For 17 point defects in crystals that contain selenium, we calculated distance to the site's neighbours and change in volume per atom with r2SCAN, using the unnamed plane-wave code. The results are given in the following table.

| crystal | crystal structure | defect | mean distance to neighbours (Å) | change in volume (%) |
|---|---|---|---|---|
| Cd3TeSe2 | P3m1 | 12.5% P | 2.50 | -1.356 |
| Cd2TeSe | P3m1 | Zn-doped, cell of 32 atoms | 2.61 | -1.333 |
| CdSe | wurtzite | Fe-doped, cell of 36 atoms | 2.48 | -1.191 |
| Ga4SnSb2Se | I-42m | S-doped, cell of 32 atoms | 2.52 | -0.864 |
| Ga2TeSe2 | I4_1md | Zn-doped, cell of 40 atoms | 2.52 | -0.227 |
| ZnAlInSe4 | I-4 | As-doped, cell of 35 atoms | 2.49 | -0.117 |
| ZnSe | wurtzite | Mn-doped, cell of 36 atoms | 2.52 | 0.628 |
| Cd5SeS4 | R3m | As-doped, cell of 30 atoms | 2.59 | 0.663 |
| HgSe | zinc blende | In-doped, cell of 32 atoms | 2.63 | 0.887 |
| SnSe | rock salt | 12.5% Bi | 3.02 | 0.951 |
| Mg2SeS | R3m | Br-doped, cell of 32 atoms | 2.75 | 1.309 |
| AlAgSe2 | I2_12_12_1 | Cd-doped, −1.5% biaxial strain in the (100) plane, cell of 32 atoms | 2.73 | 1.339 |
| TiSe | NiAs type | I-doped, cell of 36 atoms | 2.84 | 1.890 |
| MnZn4Se5 | R3m | In-doped, cell of 30 atoms | 2.72 | 2.567 |
| InCuSe2 | I-42d | Ca-doped, cell of 32 atoms | 2.79 | 4.385 |
| Cu3PSe4 | Pmn2_1 | 16.7% Hg | 2.71 | 5.881 |
| RuPSe | P2_1/c | 25% Te | 2.55 | 7.059 |

The distance to the site's neighbours and the change in volume per atom tend to rise together: a larger distance to the site's neighbours usually comes with a larger change in volume per atom. An exception is found in SnSe with 12.5% Bi and RuPSe with 25% Te. The distance to the site's neighbours is 3.02 Å for SnSe with 12.5% Bi and 2.55 Å for RuPSe with 25% Te, so SnSe with 12.5% Bi has the larger distance to the site's neighbours, while its change in volume per atom, 0.951 %, is smaller than that of RuPSe with 25% Te, 7.059 %. Among these crystals, SnSe with 12.5% Bi has the largest distance to the site's neighbours (3.02 Å), while Fe-doped CdSe has the smallest (2.48 Å).